The numbers in this table are calculated, not measured: volume per atom and density for 6 crystals with the zinc-blende structure, from PBEsol runs in the unnamed plane-wave code. The mean atomic mass doesn't depend on the calculations at all. It follows from the formula.

| crystal | mean atomic mass (u) | volume per atom (Å³) | density (g/cm³) |
|---|---|---|---|
| ReSb | 154 | 26.3 | 9.7 |
| PtP | 113 | 18.6 | 10.1 |
| NbAs | 84 | 23.7 | 5.9 |
| CuS | 48 | 16.8 | 4.7 |
| CuO | 40 | 11.0 | 6.0 |
| LiF | 13 | 10.0 | 2.1 |

The volume per atom of ReSb is largest in the table at 26.3 Å³, while that of LiF is smallest at 10.0 Å³. Roughly speaking, mean atomic mass follows volume per atom: a larger volume per atom mostly goes with a higher mean atomic mass. Compare NbAs with PtP: volume per atom is 23.7 Å³ and 18.6 Å³, mean atomic mass is 84 u and 113 u. So NbAs has the larger volume per atom but the lower mean atomic mass.